Table of density and mean nearest-neighbour distance for crystals that contain sulfur

Calculations with PET-MAD-S 1.6 in UPET gave density and mean nearest-neighbour distance for 12 crystals that contain sulfur. The table collects the results. Mean atomic masses come from the chemical formula alone.

\begin{tabular}{lrrrr}
\hline
crystal & structure & density (g/cm³) & mean atomic mass (u) & mean nearest-neighbour distance (Å) \\
\hline
Li8SO3 & Pm-3m & 1.93 & 11.3 & 2.09 \\
Nb2S5 & I4/mmm & 2.39 & 49.4 & 2.33 \\
Ti2SN2 & Cmc2\_1 & 2.81 & 31.2 & 1.98 \\
ZnS & R3m & 4.13 & 48.7 & 2.33 \\
SiSn3Se7S & P1 & 4.48 & 80.8 & 2.40 \\
Cd2BiAsS6 & P-31m & 4.63 & 70.1 & 2.51 \\
RbBiS2 & R-3m & 5.13 & 89.6 & 2.98 \\
CdPbS2 & P-4m2 & 5.29 & 95.9 & 2.63 \\
GaCuTeS & I2\_12\_12\_1 & 5.35 & 73.2 & 2.39 \\
WMoS3O & Amm2 & 6.69 & 65.3 & 2.20 \\
CoSbS & Pmn2\_1 & 6.91 & 70.9 & 2.35 \\
Ru2Sb2TeS & P2\_1 & 8.16 & 100.9 & 2.50 \\
\hline
\end{tabular}

The mean nearest-neighbour distance ranges from 1.98 Å for Ti2SN2 to 2.98 Å for RbBiS2. The mean nearest-neighbour distance and the mean atomic mass tend to rise together in this table. The tendency fails for Cd2BiAsS6 and SiSn3Se7S. The mean nearest-neighbour distance is 2.51 Å for Cd2BiAsS6 and 2.40 Å for SiSn3Se7S. The mean atomic mass is 70.1 u for Cd2BiAsS6 and 80.8 u for SiSn3Se7S, so that of Cd2BiAsS6 is lower.